## Calculated density of states near the Fermi level and work function of films with (100) faces

Listed below are the density of states near the Fermi level and work function of 8 films with (100) faces, as calculated using LDA and the SIESTA 5.4.2 code. The structures entering these calculations had been optimized with PBE.

```json
[
  {"crystal": "HfWO4(100)", "crystal structure": "P-1", "film": "15.0 Å", "DOS within 0.2 eV of the Fermi level (states/eV per atom)": 0.33, "work function (eV)": 3.713},
  {"crystal": "Al2InAg3(100)", "crystal structure": "–", "film": "7 Å, Al at the surface", "DOS within 0.2 eV of the Fermi level (states/eV per atom)": 0.34, "work function (eV)": 4.476},
  {"crystal": "NbO2(100)", "crystal structure": "C2/m", "film": "12.4 Å", "DOS within 0.2 eV of the Fermi level (states/eV per atom)": 0.39, "work function (eV)": 3.159},
  {"crystal": "NiRuGe2(100)", "crystal structure": "P2_1", "film": "9.5 Å", "DOS within 0.2 eV of the Fermi level (states/eV per atom)": 0.57, "work function (eV)": 4.596},
  {"crystal": "PtIrO4(100)", "crystal structure": "P-42_1m", "film": "9.1 Å", "DOS within 0.2 eV of the Fermi level (states/eV per atom)": 0.59, "work function (eV)": 6.812},
  {"crystal": "NbNi3(100)", "crystal structure": "Pmmn", "film": "8.5 Å", "DOS within 0.2 eV of the Fermi level (states/eV per atom)": 0.74, "work function (eV)": 4.803},
  {"crystal": "Ti2N(100)", "crystal structure": "rutile", "film": "12.4 Å", "DOS within 0.2 eV of the Fermi level (states/eV per atom)": 0.89, "work function (eV)": 2.618},
  {"crystal": "ZrHfN(100)", "crystal structure": "Pmn2_1", "film": "4.9 Å", "DOS within 0.2 eV of the Fermi level (states/eV per atom)": 0.93, "work function (eV)": 3.122}
]
```

Within this set, the density of states near the Fermi level does not vary in any consistent way with the work function. Those 3 crystals that contain oxygen show a mean density of states near the Fermi level of 0.44 states/eV per atom, whereas the others show 0.69 states/eV per atom. For NbO2(100) and ZrHfN(100), the work function is almost equal (3.159 eV and 3.122 eV), but the density of states near the Fermi level is 0.39 states/eV per atom and 0.93 states/eV per atom, respectively. The density of states near the Fermi level is highest for ZrHfN(100) (0.93 states/eV per atom) and lowest for HfWO4(100) (0.33 states/eV per atom).